# Band gap and mean nearest-neighbour distance of crystals that contain aluminium

I ran 21 crystals that contain aluminium through the unnamed code at the r2SCAN+rVV10 level. The table gives their band gap and mean nearest-neighbour distance. I didn't calculate the mean atomic mass. It's taken from the formula of each crystal.

```
crystal	structure	band gap (eV)	mean atomic mass (u)	mean nearest-neighbour distance (Å)
AlFe2Mo	Heusler	0.00	59	2.5111
AlIn2N3	P3m1	0.55	50	2.0126
AlN	zinc blende	3.90	20	1.8900
Nb6AlGa	Pm-3	0.00	82	2.6269
AlBN2	Pmm2	3.19	16	1.5325
Ti2AlMo	Heusler	0.00	55	2.7371
AlB5As2N4	P3m1	0.00	24	1.7596
RbKAl2H8	Cmmm	3.00	16	1.8872
AlGa2BN4	Cm	3.34	29	1.7408
Al2In4PN5	P3m1	0.00	51	2.0830
Al3GaInSb5	R3m	0.49	87	2.6719
Al4GaP5	Imm2	1.85	33	2.3646
Al3Co	P6_3/mmc	0.00	35	2.4118
Al8Co	I4/mmm	0.00	31	2.6576
Al3CoNiCu	Cmcm	0.00	44	2.4300
AlInO3	P6_3/mmc	3.04	38	1.9322
Nb3Al	Pm-3n	0.00	76	2.6622
AlPd	CsCl type	0.00	67	2.6353
Sr4TaNbAl2O12	I4/mmm	1.10	44	2.0763
Al5Ru	I4/mcm	0.00	39	2.5529
TaNbAl2O8	Cm	3.48	38	1.8284
```

Mean nearest-neighbour distance and mean atomic mass tend to go together. Where the mean nearest-neighbour distance is larger, the mean atomic mass is usually higher too. AlIn2N3 and Al8Co are a counterexample. With 2.6576 Å against 2.0126 Å, Al8Co has the larger mean nearest-neighbour distance. But its mean atomic mass is lower: 31 u, against 50 u for AlIn2N3. Another case is Ti2AlMo against Nb6AlGa. With 2.7371 Å against 2.6269 Å, Ti2AlMo has the larger mean nearest-neighbour distance. Even so, its mean atomic mass is lower: 55 u for Ti2AlMo and 82 u for Nb6AlGa. Al3GaInSb5 and Al8Co are close in mean nearest-neighbour distance (2.6719 Å, 2.6576 Å) but not in mean atomic mass (87 u, 31 u).